### Gap between filled and empty levels and distance to the site's neighbours of point defects in crystals that contain hafnium

For 11 point defects in crystals that contain hafnium I computed gap between filled and empty levels and distance to the site's neighbours at the PBEsol level in VASP 6.6.1. The table gives the values.

| crystal | crystal structure | defect | gap between filled and empty levels (eV) | mean distance to neighbours (Å) |
|---|---|---|---|---|
| Hf3N4 | I-43d | Ge-doped, cell of 28 atoms | 0.0 | 2.513 |
| LiHf2BiO6 | R3 | Ni-doped, cell of 40 atoms | 0.0 | 2.288 |
| HfSe2 | – | Sb-doped, sheet, cell of 36 atoms | 0.0 | 2.883 |
| HfTi3O8 | Cmmm | 12.5% N | 0.1 | 2.038 |
| ZrHfO4 | P2_1 | 6.25% N | 0.5 | 2.123 |
| ZrHf3O8 | I-42m | 16.7% Si | 4.0 | 1.689 |
| HfSiC2 | P6_3mc | 25% As, +0.8% biaxial strain in the (0001) plane | 0.0 | 2.405 |
| HfO2 | P2_1/c | 12.5% Zr | 3.9 | 2.148 |
| Zr3HfO8 | Pmm2 | 6.25% N | 1.1 | 2.124 |
| HfSiO4 | I4_1/amd | Cd-doped, cell of 36 atoms | 0.0 | 2.314 |
| Hf2FeNiO6 | R3 | 12.5% Ga | 0.0 | 2.042 |

The largest distance to the site's neighbours in the table belongs to Sb-doped HfSe2 (2.883 Å), the smallest to ZrHf3O8 with 16.7% Si (1.689 Å). In most cases a larger distance to the site's neighbours goes along with a smaller gap between filled and empty levels. An exception is HfO2 with 12.5% Zr: its distance to the site's neighbours (2.148 Å) is larger than that of HfTi3O8 with 12.5% N (2.038 Å), yet its gap between filled and empty levels (3.9 eV) is larger than that of HfTi3O8 with 12.5% N (0.1 eV). Likewise, Zr3HfO8 with 6.25% N does not follow the tendency when compared with Hf2FeNiO6 with 12.5% Ga. With 2.124 Å it has the larger distance to the site's neighbours (against 2.042 Å for Hf2FeNiO6 with 12.5% Ga), while its gap between filled and empty levels is larger than that of Hf2FeNiO6 with 12.5% Ga, at 1.1 eV versus 0.0 eV.